# Computed band gaps of crystals of three elements

For 12 crystals of three elements, band gaps were computed with HSE06@PBE, using GPAW, and are collected below. For the structures, a prior r2SCAN relaxation was used. The column for mean atomic mass is fixed by each formula and was not calculated.

```json
[
  {"crystal": "Na2MoO4 (spinel)", "band gap (eV)": 6.3, "mean atomic mass (u)": 29.4},
  {"crystal": "NaBBr4 (Cmcm)", "band gap (eV)": 5.4, "mean atomic mass (u)": 58.9},
  {"crystal": "RbCdCl3 (P6_3mc)", "band gap (eV)": 4.8, "mean atomic mass (u)": 60.8},
  {"crystal": "WPb2O5 (C2/m)", "band gap (eV)": 4.0, "mean atomic mass (u)": 84.8},
  {"crystal": "MgZn4O5 (C2/m)", "band gap (eV)": 3.2, "mean atomic mass (u)": 36.6},
  {"crystal": "Mg3Te2Se (Imm2)", "band gap (eV)": 2.9, "mean atomic mass (u)": 67.8},
  {"crystal": "Mg3CdS4 (C2/m)", "band gap (eV)": 2.8, "mean atomic mass (u)": 39.2},
  {"crystal": "MgInBr3 (Pnma)", "band gap (eV)": 2.6, "mean atomic mass (u)": 75.8},
  {"crystal": "MgCd3S4 (Pm)", "band gap (eV)": 2.5, "mean atomic mass (u)": 61.2},
  {"crystal": "Cs2Pd3Se4 (Fmmm)", "band gap (eV)": 1.8, "mean atomic mass (u)": 100.1},
  {"crystal": "In2BrCl (Amm2)", "band gap (eV)": 1.5, "mean atomic mass (u)": 86.2},
  {"crystal": "HgPbSe2 (P3m1)", "band gap (eV)": 1.0, "mean atomic mass (u)": 141.4}
]
```

Sorting by band gap roughly reverses the order by mean atomic mass, with a larger band gap usually meaning a lower mean atomic mass. An exception is WPb2O5 against Mg3CdS4. Its band gap is larger (4.0 eV against 2.8 eV), yet its mean atomic mass is higher (84.8 u against 39.2 u). Looking down the band gap column, the values run from 1.0 eV for HgPbSe2 to 6.3 eV for Na2MoO4. Averaged over the 3 crystals that contain selenium, the band gap is 1.9 eV. The remaining crystals average 3.7 eV.